### Debye temperature, Poisson's ratio and Young's modulus of crystals of three elements

The following table gives the Debye temperature, Poisson's ratio and Young's modulus for 8 crystals of three elements. Every entry is the result of a PBEsol calculation performed with VASP 6.6.1.

| crystal | elastic Debye temperature (K) | Poisson's ratio | Young's modulus (GPa) |
|---|---|---|---|
| KLiS (P6_3/mmc) | 385 | 0.2108 | 51 |
| AlGa3Sb4 (P-43m) | 261 | 0.2574 | 77 |
| Li9PN2 (R-3m) | 588 | 0.2765 | 57 |
| ZnSnAs2 (R3m) | 255 | 0.2950 | 73 |
| ZrHfSe4 (P2_1/m) | 253 | 0.2961 | 87 |
| ZrPtSn (half-Heusler) | 307 | 0.2989 | 179 |
| GeSn2Te4 (C2/m) | 159 | 0.3282 | 38 |
| YScAg2 (P4/mmm) | 251 | 0.3392 | 79 |

On the whole, crystals with a higher Debye temperature have a lower Poisson's ratio, although there are exceptions. A counterexample: ZrPtSn (Debye temperature 307 K, Poisson's ratio 0.2989) and ZnSnAs2 (Debye temperature 255 K, Poisson's ratio 0.2950). The Debye temperature of ZrPtSn is higher, yet its Poisson's ratio is higher. No crystal in the table exceeds Li9PN2 in Debye temperature (588 K), and none falls below GeSn2Te4 (159 K).